### Calculated net spin moment per atom, volume per atom and formation energy for crystals that contain rubidium

For this exercise we calculated the net spin moment per atom, volume per atom and formation energy of 11 crystals that contain rubidium with PBE+U, using VASP, and collected the results in the table. The mean atomic mass is included for comparison. It is taken from the formula and does not depend on the calculations.

```
crystal	structure	net moment per atom (μB)	mean atomic mass (u)	volume per atom (Å³)	formation energy (eV/atom)
RbCr3F10	Pmma	0.00	31	13.36	-2.951
Rb2CrSn3O9	P6_3/mmc	0.13	48	15.53	-1.924
RbK3Cr2F12	P-4m2	0.22	30	17.02	-2.972
Rb3KMn2F12	P-4m2	0.33	35	17.82	-2.916
Rb2K4Cr2O7	P2_1/c	0.00	36	19.78	-1.921
Rb4MnNi2O6	C2/m	0.54	47	19.83	-1.441
Rb2K4Ni2O5	P4_2/mnm	0.00	40	20.73	-1.285
Cs3RbV2F12	P-4m2	0.11	45	20.99	-3.191
CsRbMnO3	Cmce	0.50	54	22.01	-1.774
RbK7Mn2O6	C2/m	0.00	35	23.31	-1.465
Cs2Rb6VO6	P6_3cm	0.00	62	30.42	-1.615
```

The 4 crystals that contain manganese have a mean net spin moment per atom of 0.34 μB, the others one of 0.07 μB. In this table the net spin moment per atom and the mean atomic mass show no clear relation to each other.